Computed density of states near the Fermi level and formation energy for crystals of space group R3m

The table below lists the density of states near the Fermi level and formation energy of 12 crystals of space group R3m, calculated at the PBEsol level with ABINIT 10.8.3. The mean atomic mass is not a calculated result but follows directly from the chemical formula.

| crystal | DOS within 0.2 eV of the Fermi level (states/eV per atom) | mean atomic mass (u) | formation energy (eV/atom) |
|---|---|---|---|
| B2AsN | 0.05 | 27.6 | 0.0471 |
| AlB3As2P2 | 0.20 | 33.9 | −0.0758 |
| ZnCuO2 | 0.64 | 40.2 | −0.9198 |
| Al2NiCu | 0.46 | 44.1 | −0.1070 |
| Si4Ge4SnC | 0.09 | 53.4 | 0.2922 |
| Ga2AsN | 0.13 | 57.1 | −0.1124 |
| MgSnTeC | 0.17 | 70.7 | 0.5501 |
| ZrHfSiN | 0.44 | 78.0 | −1.1878 |
| HfTa2MoC4 | 0.32 | 85.5 | −0.5942 |
| SiGe2Pb | 0.14 | 95.1 | 0.2441 |
| SrZrAg2Sn2 | 0.20 | 105.3 | −0.3471 |
| Ta4C3 | 0.26 | 108.5 | −0.6345 |

- Of all entries, ZnCuO2 shows the highest density of states near the Fermi level, 0.64 states/eV per atom, and B2AsN the lowest, 0.05 states/eV per atom.
- Across the table, the formation energy generally runs opposite to the density of states near the Fermi level: where the density of states near the Fermi level is higher, the formation energy is usually lower.
- This trend does not hold for every pair, however. Of Al2NiCu and Ta4C3, Al2NiCu has the higher density of states near the Fermi level (0.46 states/eV per atom against 0.26 states/eV per atom), yet its formation energy (−0.1070 eV/atom) is higher than that of Ta4C3 (−0.6345 eV/atom).
- An additional exception appears for MgSnTeC and B2AsN, where the higher density of states near the Fermi level belongs to MgSnTeC (0.17 states/eV per atom, as opposed to 0.05 states/eV per atom) even though the formation energy of MgSnTeC is higher (0.5501 eV/atom compared with 0.0471 eV/atom).
- For the 3 crystals that contain arsenic, the mean density of states near the Fermi level amounts to 0.13 states/eV per atom, whereas the other crystals have a mean of 0.30 states/eV per atom.